The table collects the calculated longitudinal speed of sound, transverse speed of sound and band gap of 14 crystals that contain sulfur, obtained with PBEsol as implemented in VASP 6.6.1.

| crystal | structure | longitudinal speed of sound (km/s) | transverse speed of sound (km/s) | band gap (eV) |
|---|---|---|---|---|
| MgS | NiAs type | 7.227 | 4.2 | 3.350 |
| Fe2Se3S | Pm | 6.462 | 4.0 | 0.365 |
| MgS | wurtzite | 6.279 | 2.9 | 3.314 |
| Nb2SN | P6_3/mmc | 5.477 | 2.3 | 0.000 |
| LiScTeS | Pmm2 | 4.857 | 2.8 | 0.000 |
| Ca4Te3S | Pm-3m | 4.447 | 2.6 | 1.494 |
| In2CuAsS2 | I-4m2 | 4.420 | 2.2 | 0.000 |
| Cd2SeS | P4/mmm | 4.317 | 2.3 | 0.000 |
| MgCd3Se2S2 | R3m | 4.056 | 1.9 | 0.816 |
| MgHg2S3 | P3m1 | 3.700 | 1.7 | 0.212 |
| KMnAgS2 | I-4m2 | 3.582 | 1.8 | 0.656 |
| Cd3HgSe3S | R3m | 3.497 | 1.6 | 0.173 |
| Cd4Te2SeS | Cm | 3.454 | 1.6 | 0.399 |
| NaPt2S3 | R-3m | 3.017 | 1.6 | 1.013 |

When the table is divided into the 4 crystals that contain magnesium and the others, mean band gaps of 1.923 eV and 0.410 eV are found, respectively. Within this set, the band gap cannot be inferred from the transverse speed of sound, as no clear trend connects the two.